Here are 13 crystals of space group P2/m. The columns show densities of states near the Fermi level. These are calculated values. The method is PBEsol, and the program is GPAW. The geometries were not relaxed in this step. They had been relaxed with PBE before. The atomic mass column needs no calculation. The formula fixes it.

```
crystal     mean atomic mass (u)  DOS within 0.2 eV of the Fermi level (states/eV per atom)
Mn3FeSb4                    88.5                                                       0.88
MgPbB4C4                    32.3                                                       0.12
Ge3C                        57.5                                                       0.16
RuMoTe2Se2                 101.7                                                       0.47
Li2ScTaSe4                  69.5                                                       0.41
LaAlAu3Ge                  138.2                                                       0.40
MnFeCo2                     57.2                                                       1.11
Li2ScTaTe4                  93.8                                                       0.50
Li2ScTaS4                   46.0                                                       0.34
CaAl2C2                     23.6                                                       0.27
Ge3Sn                       84.1                                                       0.10
Ti4HCl                      38.0                                                       0.95
Ti4Si3Ge                    43.5                                                       0.54
```

Among these crystals, MnFeCo2 has the highest density of states near the Fermi level. Ge3Sn has the lowest one. In this set, the density of states near the Fermi level does not follow the mean atomic mass in any clear way.

Ge3C and MnFeCo2 are close in mean atomic mass, with 57.5 u and 57.2 u. They differ clearly in density of states near the Fermi level. The values are 0.16 states/eV per atom and 1.11 states/eV per atom. Group the crystals by whether they contain carbon. The 3 that do average 0.18 states/eV per atom in density of states near the Fermi level. The others average 0.57 states/eV per atom. Consider Li2ScTaS4 0.34 states/eV per atom, Li2ScTaSe4 0.41 states/eV per atom, Li2ScTaTe4 0.50 states/eV per atom. One element is replaced by the next in its group. The density of states near the Fermi level goes up each time.